## Mean nearest-neighbour distance and work function of films that contain carbon

Using PBEsol as implemented in Quantum ESPRESSO 7.5, the mean nearest-neighbour distance and work function of 9 films that contain carbon were calculated. The results are shown below.

| crystal | crystal structure | film | mean nearest-neighbour distance (Å) | work function (eV) |
|---|---|---|---|---|
| ZrHfC2(110) | P4/mmm | 11.6 Å | 2.2780 | 4.20 |
| Zr3CN2(001) | I4/mmm | 20.8 Å | 2.2619 | 2.48 |
| Hf4CN(010) | Cmmm | 7.5 Å | 2.2120 | 3.51 |
| TaNbC2(11-20) | R-3m | 4.7 Å | 2.1609 | 4.16 |
| ZrTaCN(110) | P4/mmm | 9.0 Å | 2.1545 | 2.96 |
| Ta3NbC2(10-10) | – | 11 Å, Nb at the surface | 2.1458 | 3.29 |
| Ta3MoC2(10-10) | – | 11 Å, Mo at the surface | 2.1313 | 3.71 |
| HfTiCN(11-20) | R3m | 6.3 Å | 2.0286 | 3.50 |
| Si2GeC(11-20) | P3m1 | 3.4 Å | 1.9202 | 4.54 |

The work function does not follow the mean nearest-neighbour distance in any clear way here. The work function is largest for Si2GeC(11-20) and smallest for Zr3CN2(001), with values of 4.54 eV and 2.48 eV. A similar mean nearest-neighbour distance does not mean a similar work function here: TaNbC2(11-20) and ZrTaCN(110) have mean nearest-neighbour distances of 2.1609 Å and 2.1545 Å, but work functions of 4.16 eV and 2.96 eV.